## Results for crystals that contain titanium: volume per atom, formation energy and density of states at the Fermi level

For 14 crystals that contain titanium, the volume per atom, formation energy and density of states at the Fermi level were calculated with PBE using SIESTA. The results are tabulated below. The mean atomic mass in the table was not calculated in these runs. It follows from the formula.

| crystal | volume per atom (Å³) | formation energy (eV/atom) | DOS at the Fermi level (states/eV per atom) | mean atomic mass (u) |
|---|---|---|---|---|
| TiNbSe4 (Cmmm) | 23.5 | −0.86 | 0.57 | 76.1 |
| TiNbS4 (Cmmm) | 20.2 | −1.20 | 0.53 | 44.8 |
| Hf3Ti3Al2Au (Amm2) | 19.1 | −0.26 | 0.89 | 103.3 |
| Hf3Ti3Al2Pt (Amm2) | 18.8 | −0.42 | 0.95 | 103.1 |
| ZrTiGe2 (P-6m2) | 18.3 | −0.41 | 0.87 | 71.1 |
| HfTiGe2 (P-6m2) | 18.0 | −0.38 | 0.76 | 92.9 |
| TiNbGe2 (Amm2) | 16.9 | −0.32 | 0.47 | 71.5 |
| TiTaGe2 (Amm2) | 16.9 | −0.26 | 0.47 | 93.5 |
| TiAlW (P-6m2) | 16.0 | −0.06 | 0.46 | 86.2 |
| TiCoRuSi6 (I4mm) | 14.9 | −0.31 | 0.48 | 41.8 |
| TiVSi2 (Cmmm) | 13.9 | −0.41 | 0.67 | 38.7 |
| TiTaPb2O6 (Fm-3m) | 13.1 | −2.29 | 0.29 | 73.9 |
| Sr2TiTaO6 (Fm-3m) | 12.9 | −3.20 | 0.22 | 50.0 |
| Ca2TiTaO6 (Fm-3m) | 12.4 | −3.09 | 0.21 | 40.5 |

At the top of the range for density of states at the Fermi level stood Hf3Ti3Al2Pt with 0.95 states/eV per atom, and at the bottom stood Ca2TiTaO6 with 0.21 states/eV per atom. The table showed a tendency for the volume per atom to be larger in crystals whose density of states at the Fermi level was higher.

One case ran the other way: TiVSi2, with the higher density of states at the Fermi level (0.67 states/eV per atom against 0.47 states/eV per atom for TiNbGe2), had a volume per atom of 13.9 Å³, smaller than the 16.9 Å³ of TiNbGe2. Hf3Ti3Al2Pt and TiNbSe4 also went against the trend. Hf3Ti3Al2Pt had the higher density of states at the Fermi level of the two (0.95 states/eV per atom against 0.57 states/eV per atom), but its volume per atom was smaller, at 18.8 Å³ against 23.5 Å³ for TiNbSe4.